Calculated density and mean nearest-neighbour distance for crystals of space group I-4m2

We calculated the density and mean nearest-neighbour distance of 10 crystals of space group I-4m2 with PET-MAD-S 1.6, using UPET 0.3.1, and list them in the table. Unlike the other columns, the mean atomic mass is not calculated but taken from the chemical formula.

```json
[
  {"crystal": "SnBi2Te4", "density (g/cm³)": 7.03, "mean atomic mass (u)": 150, "mean nearest-neighbour distance (Å)": 3.11},
  {"crystal": "AlB2P3", "density (g/cm³)": 2.75, "mean atomic mass (u)": 24, "mean nearest-neighbour distance (Å)": 2.06},
  {"crystal": "HfTiO4", "density (g/cm³)": 6.32, "mean atomic mass (u)": 48, "mean nearest-neighbour distance (Å)": 1.98},
  {"crystal": "Hg5SeS4", "density (g/cm³)": 7.49, "mean atomic mass (u)": 121, "mean nearest-neighbour distance (Å)": 2.58},
  {"crystal": "Si4Ge", "density (g/cm³)": 2.98, "mean atomic mass (u)": 37, "mean nearest-neighbour distance (Å)": 2.37},
  {"crystal": "ZrTiNb2N4", "density (g/cm³)": 7.28, "mean atomic mass (u)": 48, "mean nearest-neighbour distance (Å)": 2.18},
  {"crystal": "InGeSbTe4", "density (g/cm³)": 6.28, "mean atomic mass (u)": 117, "mean nearest-neighbour distance (Å)": 2.98},
  {"crystal": "Ga2InB2As5", "density (g/cm³)": 5.46, "mean atomic mass (u)": 65, "mean nearest-neighbour distance (Å)": 2.29},
  {"crystal": "Ga2GeTe4", "density (g/cm³)": 6.16, "mean atomic mass (u)": 103, "mean nearest-neighbour distance (Å)": 2.74},
  {"crystal": "Li2InSbSe4", "density (g/cm³)": 5.27, "mean atomic mass (u)": 71, "mean nearest-neighbour distance (Å)": 2.78}
]
```

Among these crystals, HfTiO4 has the smallest mean nearest-neighbour distance, 1.98 Å, and SnBi2Te4 the largest, 3.11 Å. On the whole, the mean atomic mass is higher where the mean nearest-neighbour distance is larger, although the rule is not strict. Li2InSbSe4 and Hg5SeS4 provide a counterexample. The mean nearest-neighbour distance of Li2InSbSe4 is larger (2.78 Å against 2.58 Å), but the mean atomic mass of Li2InSbSe4 is lower (71 u against 121 u).